For this screening we calculated the band gap, maximum zone-centre phonon frequency without LO shift and lattice parameter a of 6 crystals of space group P6_3/mmc that contain sulfur using LDA as implemented in SIESTA, and the results are collected in the table. One column, the mean atomic mass, is simply worked out from the formula rather than calculated. As is usual for LDA, the band gaps here are likely smaller than measured ones.

| crystal | band gap (eV) | max. phonon at Γ, no LO shift (cm⁻¹) | mean atomic mass (u) | a (Å) |
|---|---|---|---|---|
| NaLiS2 | 1.08 | 398.9 | 23.5 | 4.227 |
| ScInS3 | 0.80 | 424.2 | 51.2 | 4.077 |
| InS | 0.72 | 301.8 | 73.4 | 3.837 |
| MoS2 | 0.67 | 477.4 | 53.4 | 3.129 |
| TaS2 | 0.00 | 402.9 | 81.7 | 3.268 |
| NaAuS | 0.00 | 189.3 | 84.0 | 4.204 |

The mean atomic mass and the band gap pull in opposite directions. A higher mean atomic mass usually means a smaller band gap. Not every crystal fits, though. InS has a mean atomic mass of 73.4 u against 53.4 u for MoS2, but its band gap, at 0.72 eV, is larger than the 0.67 eV of MoS2.